Table of density, shear modulus and mean nearest-neighbour distance for crystals that contain cadmium

Using VASP with r2SCAN+D4, we calculated the density, shear modulus and mean nearest-neighbour distance of 11 crystals that contain cadmium. Here are the numbers. Unlike the other columns, the mean atomic mass is simply worked out from the formula.

```
crystal        structure  density (g/cm³)  shear modulus (GPa)  mean atomic mass (u)  mean nearest-neighbour distance (Å)
CdTe         zinc blende            5.725                   14                   120                                2.828
CdS            rock salt            5.970                   37                    72                                2.719
MgCdHg2Te3S           Pm            6.197                   14                   119                                2.662
Cd2SeS            P4/mmm            6.487                   37                    84                                2.780
CdH2O2             P-3m1            4.965                   27                    29                                1.237
Mg3CdTe3S           Pmm2            4.084                   15                    75                                2.634
CsCdSb            P4/nmm            5.565                   10                   122                                3.252
KCdSb             P4/nmm            4.776                   14                    91                                3.167
CaCd           CsCl type            4.601                   22                    76                                3.294
CdHg3Te3S           Pmm2            7.203                   13                   141                                2.701
CdSe         zinc blende            5.558                   15                    96                                2.648
```

Crystals with a higher shear modulus tend to have a lower mean atomic mass, though not in every case. The trend does not hold for Cd2SeS and Mg3CdTe3S. The shear modulus is 37 GPa for Cd2SeS and 15 GPa for Mg3CdTe3S, while the mean atomic mass is 84 u for Cd2SeS, which is higher than the 75 u of Mg3CdTe3S. The mean shear modulus is 14 GPa for the group of 4 crystals that contain tellurium, against 23 GPa outside that group. Keep in mind that these calculations say nothing about whether each crystal can actually be made. Some are known only on paper.